Here we gather the calculated volume per atom and maximum atomic spin moment of 6 crystals that contain sulfur. Every value was obtained with PBEsol using VASP.

```
crystal            volume per atom (Å³)  max. spin moment of an atom (μB)
TiMoS4 (P-4m2)                    17.11                             1.234
NaVS2 (R-3m)                      17.48                             1.828
Li2Cr3SO8 (R-3m)                   9.80                             2.656
FePb3S4 (Cmmm)                    22.63                             3.288
MnPb4Te3S2 (C2/m)                 28.27                             4.192
KGdS2 (R-3m)                      25.61                             6.776
```

On the whole, the volume per atom and the maximum atomic spin moment rise together: where the volume per atom is larger, the maximum atomic spin moment is mostly larger too, with some exceptions. A counterexample is provided by TiMoS4, whose volume per atom of 17.11 Å³ is larger than the 9.80 Å³ of Li2Cr3SO8, while its maximum atomic spin moment (1.234 μB) is nevertheless smaller than the 2.656 μB of Li2Cr3SO8.